### Calculated density and elastic constant C44 of crystals of space group Fm-3m

This table holds density and elastic constant C44 of 18 crystals of space group Fm-3m, all worked out by calculation in UPET 0.3.1 with PET-OMat-S.

| crystal | density (g/cm³) | C44 (GPa) |
|---|---|---|
| FeW3 | 17.031 | 114 |
| Co7Pt | 10.863 | 136 |
| SnPb3 | 9.860 | 20 |
| Ni7Sb | 9.344 | 91 |
| CoCu3 | 8.933 | 113 |
| InCu6Sn | 8.862 | 50 |
| Ga7Mo | 7.374 | 2 |
| La2CrFeO6 | 6.549 | 76 |
| Ba2CaTeO6 | 5.807 | 58 |
| Sr2VSbO6 | 5.655 | 81 |
| Ca2CoWO6 | 5.622 | 59 |
| Sr2CrFeSe6 | 5.207 | 4 |
| Ca6PbBiN2 | 4.770 | 45 |
| HfCoF6 | 4.390 | 17 |
| Y2Sc6CN | 3.817 | 29 |
| Rb2PtCl6 | 3.589 | 8 |
| Rb2KScF6 | 3.170 | 8 |
| Li3Zn | 2.190 | 17 |

Of the crystals listed, Co7Pt has the highest elastic constant C44 (136 GPa). The lowest belongs to Ga7Mo (2 GPa). On the whole, the density is higher where the elastic constant C44 is higher. One exception: Sr2VSbO6 has a higher elastic constant C44 than SnPb3, 81 GPa against 20 GPa, but a lower density, 5.655 g/cm³ against 9.860 g/cm³. Mean elastic constant C44: 81 GPa for the 4 crystals that contain cobalt, 43 GPa for the rest. FeW3 (114 GPa) and CoCu3 (113 GPa) are close in elastic constant C44, yet their density values, 17.031 g/cm³ and 8.933 g/cm³, differ clearly.